Below are the maximum atomic spin moment and gap between filled and empty levels of 9 point defects in crystals that contain germanium. The values are results of PBEsol+D3(BJ) calculations carried out with GPAW 26.7.0. The crystal structures had been relaxed with PBEsol before these calculations.

| crystal | crystal structure | defect | max. spin moment of an atom (μB) | gap between filled and empty levels (eV) |
|---|---|---|---|---|
| GeSnO4 | Cmmm | N-doped, cell of 24 atoms | 0.29 | 0.52 |
| SiGeN2O | P2_1 | 16.7% F | 0.22 | 0.51 |
| GeO2 | P3_121 | Ge vacancy, cell of 26 atoms | 0.62 | 0.36 |
| SiGe3O8 | C2 | B-doped, cell of 48 atoms | 0.18 | 0.34 |
| GeC3O8 | C2 | Sb-doped, cell of 24 atoms | 0.17 | 0.28 |
| CaLi2GeSO3 | Cm | Sb-doped, cell of 32 atoms | 0.17 | 0.19 |
| Si3GeO8 | P2/m | 6.25% P | 0.28 | 0.13 |
| Si2GeO6 | C2 | Ga-doped, cell of 36 atoms | 0.09 | 0.00 |
| Si2GeN4 | I-42d | Ga-doped, cell of 28 atoms | 0.05 | 0.00 |

The maximum atomic spin moment and the gap between filled and empty levels tend to increase together: crystals with a larger maximum atomic spin moment mostly have a larger gap between filled and empty levels. This does not hold for Si3GeO8 with 6.25% P and B-doped SiGe3O8: Si3GeO8 with 6.25% P has the larger maximum atomic spin moment of the two, 0.28 μB compared with 0.18 μB, while its gap between filled and empty levels of 0.13 eV is smaller than the 0.34 eV of B-doped SiGe3O8.